The Poisson's ratio, formation energy, Young's modulus and elastic constant C12 of 8 crystals that contain zirconium were determined by PBEsol calculations in the unnamed plane-wave code and are presented below.

| crystal | Poisson's ratio | formation energy (eV/atom) | Young's modulus (GPa) | C12 (GPa) |
|---|---|---|---|---|
| Zr3N4 (I-43d) | 0.43 | −1.4172 | 47.59 | 111 |
| ZrTi3Ge2 (I4mm) | 0.30 | −0.7161 | 162.11 | 131 |
| Zr2Ta2CN (P3m1) | 0.35 | −0.8956 | 176.66 | 129 |
| Ba3Zr2TiO9 (P-3m1) | 0.25 | −3.3277 | 254.38 | 99 |
| Ba2ZrTiO6 (P4/mmm) | 0.24 | −3.2922 | 261.64 | 93 |
| Zr3Mo3C2N4 (P-3m1) | 0.34 | −0.4991 | 267.47 | 158 |
| ZrTi5O6 (P-62m) | 0.25 | −2.7029 | 344.91 | 138 |
| ZrTiC2 (P-3m1) | 0.22 | −0.8682 | 415.13 | 130 |

Crystals with a higher formation energy tend to have a higher elastic constant C12. A counterexample is given by Zr2Ta2CN and ZrTi5O6. With a formation energy of −0.8956 eV/atom, Zr2Ta2CN exceeds ZrTi5O6 (−2.7029 eV/atom) in this respect, but its elastic constant C12, 129 GPa, is lower than the 138 GPa found for ZrTi5O6. The 3 crystals that contain oxygen have a mean formation energy of −3.1076 eV/atom, compared with −0.8792 eV/atom for the remaining entries.